Computed lattice parameter c, volume per atom and lattice parameter b of selected crystals of space group Cmm2 that contain sulfur

This table gives lattice parameter c, volume per atom and lattice parameter b for 14 crystals of space group Cmm2 that contain sulfur. None of these values are measured. They come from r2SCAN calculations carried out in the unnamed code.

| crystal | c (Å) | volume per atom (Å³) | b (Å) |
|---|---|---|---|
| TaAu3Te2S2 | 6.07 | 28.37 | 8.92 |
| ZnCd3Te2S2 | 6.06 | 28.36 | 8.72 |
| NbAu3Se2S2 | 5.98 | 26.76 | 8.62 |
| MgCd3Se2S2 | 5.95 | 26.37 | 8.43 |
| ZnCd3Se2S2 | 5.88 | 25.45 | 8.35 |
| BeCd3Se2S2 | 5.74 | 23.75 | 8.20 |
| TaCu3Se2S2 | 5.57 | 21.70 | 8.02 |
| MnCu3Se2S2 | 5.48 | 20.68 | 7.92 |
| FeCu3Se2S2 | 5.43 | 19.98 | 7.80 |
| Cu3AsSe2S2 | 5.42 | 19.77 | 7.69 |
| NiCu3Se2S2 | 5.37 | 19.42 | 7.78 |
| Cu2Ag2SO | 4.61 | 18.40 | 7.80 |
| SrZrAg2S4 | 4.07 | 22.17 | 9.44 |
| YScAg2S4 | 3.97 | 20.56 | 9.13 |

- The lattice parameter b is largest for SrZrAg2S4 (9.44 Å) and smallest for Cu3AsSe2S2 (7.69 Å).
- The volume per atom and the lattice parameter b tend to go together in this table: a larger volume per atom usually comes with a larger lattice parameter b.
- ZnCd3Se2S2 and YScAg2S4 go against this trend. ZnCd3Se2S2 has the larger volume per atom of the two (25.45 Å³ against 20.56 Å³), yet its lattice parameter b (8.35 Å) is smaller than that of YScAg2S4 (9.13 Å).
- Another exception is found for NbAu3Se2S2 and SrZrAg2S4. With 26.76 Å³, NbAu3Se2S2 has a larger volume per atom than SrZrAg2S4 with 22.17 Å³, while the lattice parameter b of NbAu3Se2S2 (8.62 Å) is smaller than that of SrZrAg2S4 (9.44 Å).
- If we separate out the 6 crystals that contain copper, their mean lattice parameter b comes to 7.83 Å, against 8.73 Å for the rest.